## Crystals of space group P-3m1 that contain sulfur: band gaps

The table holds calculated band gaps. It covers 11 crystals of space group P-3m1 that contain sulfur. The method is G0W0@PBE, and the program is VASP. The structures used here come from an earlier relaxation with r2SCAN+D3(BJ). The mean atomic mass follows directly from the formula of each crystal.

```
crystal	band gap (eV)	mean atomic mass (u)
HfSnSe2S2	0.873	86.5
GeSn3Se4S4	0.901	72.7
MoSeS	1.032	69.0
Sn3Se4S2	1.187	81.8
HfTiS4	1.246	59.1
In2SeS	1.330	85.2
ZrSnS4	1.716	56.4
ZrHf2S6	1.780	71.2
ZrSn2S6	1.910	57.9
Ga2SeS	2.192	62.6
Al2SeS	2.199	41.2
```

The band gap ranges from 0.873 eV for HfSnSe2S2 to 2.199 eV for Al2SeS. The band gaps mostly run against the mean atomic masses. A crystal with a higher mean atomic mass usually has a smaller band gap. Compare In2SeS with MoSeS. The mean atomic mass of In2SeS, 85.2 u, is higher than the 69.0 u of MoSeS. The band gap of In2SeS, 1.330 eV, is larger than the 1.032 eV of MoSeS. This goes against the tendency. ZrHf2S6 and HfTiS4 likewise break the pattern. The mean atomic mass is higher for ZrHf2S6 (71.2 u) than for HfTiS4 (59.1 u). The band gap of ZrHf2S6 (1.780 eV) is still larger than that of HfTiS4 (1.246 eV). The series Al2SeS 2.199 eV, Ga2SeS 2.192 eV, In2SeS 1.330 eV replaces one element by the next one down its group. Each step lowers the band gap.